**Calculated maximum atomic spin moment, volume per atom and density of crystals that contain iron**

Using r2SCAN as implemented in VASP 6.6.1, we computed the maximum atomic spin moment, volume per atom and density of 6 crystals that contain iron. The table below summarizes these values. The mean atomic mass in the table is not a calculated result, but follows directly from the chemical formula.

| crystal | max. spin moment of an atom (μB) | volume per atom (Å³) | mean atomic mass (u) | density (g/cm³) |
|---|---|---|---|---|
| FeF3 (ReO3 type) | 4.35 | 14.36 | 28.2 | 3.263 |
| TaFeO4 (C2/m) | 4.15 | 12.83 | 50.1 | 6.489 |
| TaFeO4 (P2_1/c) | 4.16 | 11.21 | 50.1 | 7.429 |
| Fe3Co4Ni2Sn3 (P-3m1) | 3.19 | 13.32 | 73.1 | 9.111 |
| TaFePb2O6 (P4/mmm) | 4.08 | 12.86 | 74.7 | 9.646 |
| FeAgPt2 (P4/mmm) | 3.49 | 15.13 | 138.5 | 15.193 |

As a rule, though not without exceptions, a higher mean atomic mass goes along with a smaller maximum atomic spin moment in this set. The trend does not hold for TaFePb2O6 and Fe3Co4Ni2Sn3. Although the mean atomic mass of TaFePb2O6, 74.7 u, is higher than that of Fe3Co4Ni2Sn3, 73.1 u, its maximum atomic spin moment is larger, at 4.08 μB against 3.19 μB. The largest maximum atomic spin moment in the table belongs to FeF3 (4.35 μB), and the smallest belongs to Fe3Co4Ni2Sn3 (3.19 μB).